We look at 8 crystals of space group P2_1/m in this table. The columns hold the effective hole mass and mean nearest-neighbour distance. Every value was calculated with VASP 6.6.1 using PBE.

| crystal | hole mass (mₑ) | mean nearest-neighbour distance (Å) |
|---|---|---|
| LaBO3 | 1.43 | 1.59 |
| Si2GeN4 | 1.15 | 1.76 |
| Li2TaNbGe2O10 | 2.59 | 1.82 |
| MgGeO2 | 1.07 | 1.94 |
| ScAlInN3 | 0.66 | 2.16 |
| Cu2BiSbS4 | 1.29 | 2.37 |
| Sb2Te2S | 0.19 | 2.78 |
| RbGeI3 | 1.01 | 2.96 |

Now compare mean nearest-neighbour distance and effective hole mass. Crystals with a larger mean nearest-neighbour distance mostly have a smaller effective hole mass. This is a tendency, not a strict rule. The trend does not hold for every pair. Compare Cu2BiSbS4 with MgGeO2. The mean nearest-neighbour distance of Cu2BiSbS4 is 2.37 Å, that of MgGeO2 is 1.94 Å. But the effective hole mass of Cu2BiSbS4 is larger, at 1.29 mₑ against 1.07 mₑ. In this set, RbGeI3 has the largest mean nearest-neighbour distance: 2.96 Å. LaBO3 lies at the other end, with 1.59 Å.